### Crystals that contain selenium and their calculated effective hole masses

Calculations with r2SCAN+D3(BJ) in GPAW give the effective hole masses for the 11 crystals that contain selenium in the table below. Before these calculations, the structures were relaxed with a different method, PBE+D3(BJ). The mean atomic mass is fixed by the composition, so it is given here without any calculation.

```
crystal,structure,hole mass (mₑ),mean atomic mass (u)
Ga2TeSe,P6_3mc,0.206,86.50
GaInSe2,P6_3mc,0.219,85.62
GaInSe2,R3m,0.209,85.62
Al4TeSe2S,P3m1,0.318,53.19
In4TeSe2S,P3m1,0.203,97.11
In2SeS,P6_3mc,0.268,85.17
GaInSe2,C2/m,0.295,85.62
Ga2TeSe,P-3m1,0.205,86.50
Ga7InSe8,P3m1,0.259,77.17
Ga4Te2SeS,P3m1,0.209,80.64
GaInSe2,P-3m1,0.221,85.62
```

- The effective hole mass ranges from 0.203 mₑ for In4TeSe2S up to 0.318 mₑ for Al4TeSe2S.
- On the whole, the mean atomic mass is lower where the effective hole mass is larger, although this is a tendency and not a strict rule.
- One exception: GaInSe2 (C2/m) has a larger effective hole mass than Ga4Te2SeS (0.295 mₑ against 0.209 mₑ), while its mean atomic mass is higher (85.62 u against 80.64 u).